This table gives calculated values of volume per atom, density of states near the Fermi level and density for 8 crystals that contain niobium. The calculations were done with revPBE in SIESTA 5.4.2. Bear in mind that the mean atomic mass needs no calculation of this kind, since it comes straight from the formula.

| crystal | structure | volume per atom (Å³) | DOS within 0.2 eV of the Fermi level (states/eV per atom) | density (g/cm³) | mean atomic mass (u) |
|---|---|---|---|---|---|
| TaNbN2 | Pmm2 | 11.1 | 0.055 | 11.32 | 75.5 |
| Ca2NbRuO6 | I4/m | 12.3 | 0.371 | 4.98 | 37.0 |
| ZrTi2NbN4 | P4mm | 10.8 | 0.431 | 6.46 | 42.0 |
| NbO2 | rutile | 12.1 | 0.540 | 5.69 | 41.6 |
| TaNb2VN4 | R3m | 10.5 | 0.619 | 9.38 | 59.2 |
| NbW | CsCl type | 17.3 | 0.651 | 13.31 | 138.4 |
| NbW | Cmmm | 17.2 | 0.688 | 13.37 | 138.4 |
| NbRe2 | CdI2 type | 16.3 | 0.844 | 15.82 | 155.1 |

There is a tendency here: the higher the density, the higher the mean atomic mass. It does not hold for every pair. The density ranges from 4.98 g/cm³ for Ca2NbRuO6 up to 15.82 g/cm³ for NbRe2.